Computed minimum direct gap, mean nearest-neighbour distance and formation energy across crystals of space group I-4

For this table we calculated the minimum direct gap, mean nearest-neighbour distance and formation energy of 8 crystals of space group I-4, using PBEsol as implemented in Quantum ESPRESSO. No calculation was needed for the mean atomic mass, because it is set by the formula of each crystal.

| crystal | minimum direct gap (eV) | mean nearest-neighbour distance (Å) | mean atomic mass (u) | formation energy (eV/atom) |
|---|---|---|---|---|
| CaAl2S4 | 3.832 | 2.334 | 31.8 | −1.39 |
| HfGe5N8 | 1.442 | 1.858 | 46.7 | −0.33 |
| HfTiS4 | 2.036 | 2.279 | 59.1 | −1.14 |
| BeSO4 | 7.227 | 1.500 | 17.5 | −1.94 |
| Ga2HgTe4 | 0.711 | 2.662 | 121.5 | −0.25 |
| GaCu2BS4 | 1.804 | 2.062 | 42.0 | −0.52 |
| LiIn2AuSe4 | 0.289 | 2.550 | 93.7 | −0.54 |
| SiGeSn2O8 | 1.606 | 1.786 | 38.8 | −1.87 |

At the upper end of the formation energy range is Ga2HgTe4, with −0.25 eV/atom. At the lower end is BeSO4, with −1.94 eV/atom. There is a general trend in the table for the mean atomic mass to be higher where the formation energy is higher. The trend does not hold for HfGe5N8 and LiIn2AuSe4. HfGe5N8 has a higher formation energy than LiIn2AuSe4 (−0.33 eV/atom and −0.54 eV/atom). Its mean atomic mass of 46.7 u is still lower than the 93.7 u of LiIn2AuSe4. GaCu2BS4 likewise does not follow the tendency when set against HfTiS4. With −0.52 eV/atom, its formation energy is higher than the −1.14 eV/atom of HfTiS4, while its mean atomic mass is lower, at 42.0 u compared with 59.1 u.